Films that contain germanium and their band gap and electron affinity

For 6 films that contain germanium, the band gap and electron affinity were obtained from r2SCAN calculations carried out with VASP 6.6.1, and the results are collected in the following table. The atomic positions and cell shapes had been optimized beforehand with PBEsol.

```
crystal          crystal structure             film  band gap (eV)  electron affinity (eV)
Si2GeSn(11-20)                P3m1  6.1 Å, H-capped            2.1                   3.127
GeSnTe2(010)                    Cm            4.3 Å            0.6                   3.846
GePb2C(11-20)                  R3m            4.0 Å            0.6                   3.984
Al2SiGeO7(010)                  Cm            3.9 Å            1.8                   4.224
CdCu2GeSe4(100)              I-42m           14.3 Å            0.9                   4.952
GeO2(001)                   rutile           11.6 Å            1.3                   6.040
```

The values of the band gap and the electron affinity vary independently of each other in this table, as far as can be seen.